Listed here are 7 crystals of space group P-42_1m together with their minimum direct gaps. The calculations used r2SCAN+rVV10 as implemented in VASP. The structures used here had earlier been relaxed with PBEsol. Mean atomic masses come straight from the formulas, not from the calculations.

```
crystal  minimum direct gap (eV)  mean atomic mass (u)
YAgTe2                       1.2                 113.0
BaSe3                        1.4                  93.6
BaS3                         1.8                  58.4
WO3                          1.5                  58.0
GeSnO4                       1.6                  42.6
YNbO4                        3.1                  41.0
SnSiO4                       2.7                  35.1
```

Crystals with a higher mean atomic mass mostly have a smaller minimum direct gap. Compare BaS3 with WO3. BaS3 has the higher mean atomic mass, 58.4 u against 58.0 u, and still its minimum direct gap of 1.8 eV is larger than the 1.5 eV of WO3. For the 4 entries that contain oxygen, the mean minimum direct gap comes to 2.2 eV, while the rest come to 1.5 eV.